### Maximum zone-centre phonon frequency without LO shift, elastic constant C44, Debye temperature and formation energy of crystals that contain calcium from calculation

Calculations with PBE in VASP 6.6.1 supply the maximum zone-centre phonon frequency without LO shift, elastic constant C44, Debye temperature and formation energy of 13 crystals that contain calcium, and the table collects the results.

```
crystal,structure,"max. phonon at Γ, no LO shift (cm⁻¹)",C44 (GPa),elastic Debye temperature (K),formation energy (eV/atom)
SrCaSn2O6,P4/mmm,756.17,70.57,533.16,-2.122
CaTiSeO2,P4/mmm,387.04,33.35,512.99,-2.309
CaAl2,P6/mmm,342.65,43.73,469.77,-0.259
CaTaO3,cubic perovskite,649.25,26.82,417.59,-2.775
CaLiInF6,P-31c,502.48,37.77,366.54,-3.089
Ca6AsPCl6,P4/mmm,279.15,20.29,358.32,-2.031
CaMgGe,half-Heusler,217.89,23.33,348.22,-0.495
CaSnBi2O6,R-3,589.48,39.68,326.62,-1.715
CaPbF4,R-3m,308.61,34.21,287.08,-3.142
CaZn6CdS8,P-42m,338.73,26.36,284.67,-0.879
K2Ca2AsP,P4mm,234.13,5.95,229.80,-0.828
CaLu2S4,spinel,326.79,25.97,206.90,-2.063
CaHg,CsCl type,121.70,25.90,182.18,-0.564
```

SrCaSn2O6 stands out with an elastic constant C44 of 70.57 GPa, the highest in the table, while the elastic constant C44 of K2Ca2AsP, at 5.95 GPa, is the lowest. A general trend links the two properties, in that a higher maximum zone-centre phonon frequency without LO shift usually comes with a higher elastic constant C44. A counterexample is provided by CaTaO3, whose maximum zone-centre phonon frequency without LO shift of 649.25 cm⁻¹ is higher than the 342.65 cm⁻¹ of CaAl2, while its elastic constant C44 (26.82 GPa) is nevertheless lower than the 43.73 GPa of CaAl2. Another case runs against the tendency too. The maximum zone-centre phonon frequency without LO shift of Ca6AsPCl6 is higher than that of CaHg, 279.15 cm⁻¹ as against 121.70 cm⁻¹, but Ca6AsPCl6 shows a lower elastic constant C44, 20.29 GPa as opposed to 25.90 GPa. If we separate out the 4 crystals that contain oxygen, their mean elastic constant C44 is 42.60 GPa, while the others average 27.06 GPa.